**Table of net spin moments per atom for crystals that contain nitrogen**

For 17 crystals that contain nitrogen, the net spin moments per atom below were calculated with PBE using GPAW 26.7.0. The formula, not the calculation, gives the mean atomic mass.

| crystal | net moment per atom (μB) | mean atomic mass (u) |
|---|---|---|
| TiCrN2 (P3m1) | 0.556 | 32.0 |
| Fe3PdN (Pm-3m) | 1.645 | 57.6 |
| MgCoGe2N4 (Cm) | 0.281 | 35.6 |
| TaFeN2 (P-6m2) | 0.754 | 66.2 |
| NaCrN2 (I-42d) | 0.244 | 25.8 |
| Mn3NiN (P-4m2) | 0.001 | 47.5 |
| Mn3ZnN (Pm-3m) | 0.813 | 48.8 |
| HfCrN2 (P4/mmm) | 0.721 | 64.6 |
| Cd2Co6CN (P4/mmm) | 0.599 | 60.4 |
| Mn3SnN (P-4m2) | 0.000 | 59.5 |
| Ti2CrN3 (P-3m1) | 0.366 | 31.6 |
| ZrVN2 (Pmmm) | 0.000 | 42.5 |
| Mn3PdN (P-4m2) | 0.000 | 57.0 |
| FeNiN (P4/mmm) | 0.805 | 42.8 |
| Cr2CN (P4/mmm) | 0.000 | 32.5 |
| VWN2 (P4/mmm) | 0.182 | 65.7 |
| Mn3Co3N8 (R-3m) | 0.322 | 32.4 |

The mean atomic mass of ZrVN2 (42.5 u) nearly matches that of FeNiN (42.8 u), while the net spin moment per atom differs clearly, 0.000 μB against 0.805 μB. Knowing the mean atomic mass says little here about the net spin moment per atom. Averaged over the 3 crystals that contain iron, the net spin moment per atom is 1.068 μB. Over the others it is 0.292 μB.